**Computed density of states near the Fermi level, mean nearest-neighbour distance and work function for a set of films with (11-20) faces that contain bismuth**

For 7 films with (11-20) faces that contain bismuth, the density of states near the Fermi level, mean nearest-neighbour distance and work function were computed with PBE using GPAW 26.7.0, and the results are collected in the following table.

| crystal | crystal structure | film | DOS within 0.2 eV of the Fermi level (states/eV per atom) | mean nearest-neighbour distance (Å) | work function (eV) |
|---|---|---|---|---|---|
| In2Bi3(11-20) | – | 12 Å, In at the surface | 0.583 | 3.09 | 3.77 |
| Bi(11-20) | R-3m | 4.6 Å | 0.341 | 3.07 | 4.04 |
| Sn2Bi3(11-20) | – | 12 Å, Sn at the surface | 0.583 | 3.02 | 3.96 |
| SnBi(11-20) | – | 9 Å, Sn at the surface | 0.640 | 3.01 | 4.17 |
| VMnBi2(11-20) | P-3m1 | 6.3 Å | 0.896 | 2.76 | 4.24 |
| Mn2BiSb(11-20) | P-6m2 | 4.2 Å | 0.699 | 2.67 | 4.32 |
| GeBi(11-20) | – | 9 Å, Ge at the surface | 0.387 | 2.67 | 4.33 |

- An inverse relation between work function and mean nearest-neighbour distance is observed: a larger work function mostly goes with a smaller mean nearest-neighbour distance.
- Compare Bi(11-20) and Sn2Bi3(11-20): the work function is larger for Bi(11-20) (4.04 eV against 3.96 eV), whereas the mean nearest-neighbour distance of Bi(11-20) is larger (3.07 Å against 3.02 Å). This does not follow the tendency.
- The smallest work function was calculated for In2Bi3(11-20), 3.77 eV, whereas GeBi(11-20) reaches the largest work function in the set, 4.33 eV.